Energy above the bulk and layer spacing of sheets that contain selenium

Listed here are 13 sheets that contain selenium together with their energy above the bulk and layer spacing. The values were computed with MACE-MPA-0+D3(BJ) in MACE.

| crystal | form | energy above the bulk (J/m²) | layer spacing (Å) |
|---|---|---|---|
| Bi3SbTe5Se | 3 layers | 0.45 | 10.11 |
| Bi2Se2S | 3 layers | 0.37 | 9.40 |
| Ga2SeS | 3 layers | 0.33 | 8.04 |
| Al2SeS | 4 layers | 0.16 | 7.99 |
| ZnSnSe2 | 3 layers | 0.41 | 7.82 |
| WSe2 | 2 layers | 0.52 | 6.61 |
| WMoSe4 | 3 layers | 0.51 | 6.61 |
| MoSe2 | 3 layers | 0.52 | 6.50 |
| NbSeSBr2 | 2 layers | 0.36 | 6.34 |
| SnSe2 | 4 layers | 0.39 | 6.12 |
| Hf4Se5S3 | 2 layers | 0.46 | 5.93 |
| Sn4Se5S3 | 2 layers | 0.37 | 5.92 |
| AlSe | 4 layers | 0.29 | 5.58 |

A plot of the energy above the bulk against the layer spacing for these crystals would show no clear trend. Although Ga2SeS and Al2SeS are close in layer spacing, at 8.04 Å and 7.99 Å, their energy above the bulk is 0.33 J/m² and 0.16 J/m² respectively. Of all entries, Bi3SbTe5Se has the largest layer spacing (10.11 Å) and AlSe the smallest (5.58 Å).